This table collects calculated band gap, lattice parameter a, formation energy and density for 15 crystals of space group P3m1. The calculations were carried out in VASP with vdW-DF-cx.

| crystal | band gap (eV) | a (Å) | formation energy (eV/atom) | density (g/cm³) |
|---|---|---|---|---|
| InBN2 | 0.77 | 3.047 | 0.02 | 6.1 |
| CoNi2Mo2Si4 | 0.00 | 3.689 | -0.11 | 6.4 |
| AlGaTlP3 | 0.47 | 3.983 | -0.20 | 4.8 |
| V2CoNi2Si4 | 0.00 | 3.773 | -0.22 | 5.4 |
| AlGaBP3 | 0.96 | 3.651 | -0.26 | 3.2 |
| GaInN2 | 0.28 | 3.359 | -0.26 | 6.5 |
| WMoN2 | 0.00 | 2.901 | -0.27 | 11.0 |
| AlIn2BN4 | 0.60 | 3.199 | -0.29 | 5.7 |
| AlGaInP3 | 1.07 | 3.960 | -0.37 | 3.8 |
| TaWN2 | 0.00 | 3.025 | -0.50 | 13.2 |
| AlGa2InSe4 | 0.88 | 3.812 | -0.55 | 4.8 |
| InAlN2 | 0.92 | 3.311 | -0.69 | 5.4 |
| AlWN2 | 0.00 | 2.972 | -0.75 | 8.9 |
| Mo2SeS3 | 0.76 | 3.182 | -0.96 | 5.6 |
| YGaN2 | 0.89 | 3.529 | -0.97 | 5.3 |

There is a general tendency for the density to be lower where the lattice parameter a is larger. CoNi2Mo2Si4 goes against this. Its lattice parameter a is larger than that of InAlN2 (3.689 Å against 3.311 Å), yet its density is higher (6.4 g/cm³ against 5.4 g/cm³). Another case that does not fit is GaInN2 against Mo2SeS3. Although GaInN2 has the larger lattice parameter a, at 3.359 Å rather than 3.182 Å, its density of 6.5 g/cm³ is higher than the 5.6 g/cm³ calculated for Mo2SeS3. For the 3 crystals that contain tungsten, the average lattice parameter a comes to 2.966 Å, against 3.541 Å for the remaining crystals.